The table below lists the ionisation energy, band gap and electron affinity of 7 films that contain nitrogen, calculated with HSEsol in the unnamed code. These calculations start from structures relaxed with PBE.

```
crystal          crystal structure                     film  ionisation energy (eV)  band gap (eV)  electron affinity (eV)
La4Se3N2(100)                 Pnnm                   10.8 Å                    4.91          1.596                    3.32
Sc3AlN4(010)                  C2/m                    7.8 Å                    4.01          1.662                    2.34
Al9SbAs2N6(100)                  –  10 Å, Sb at the surface                    5.64          1.994                    3.65
YScIn2N4(11-20)                  –    7 Å, Y at the surface                    4.76          2.064                    2.69
ScInN2(11-20)                    –   7 Å, Sc at the surface                    5.27          2.272                    2.99
ScAlIn2N4(010)                  Cm                    3.4 Å                    5.63          2.643                    2.98
BN(110)                zinc blende                   11.5 Å                    7.58          3.840                    3.74
```

The electron affinity ranges from 2.34 eV for Sc3AlN4(010) to 3.74 eV for BN(110). Crystals with a larger electron affinity tend to have a higher ionisation energy as well. An exception: La4Se3N2(100) has a larger electron affinity than ScAlIn2N4(010) (3.32 eV and 2.98 eV), but the ionisation energy of La4Se3N2(100), 4.91 eV, is lower than that of ScAlIn2N4(010), 5.63 eV.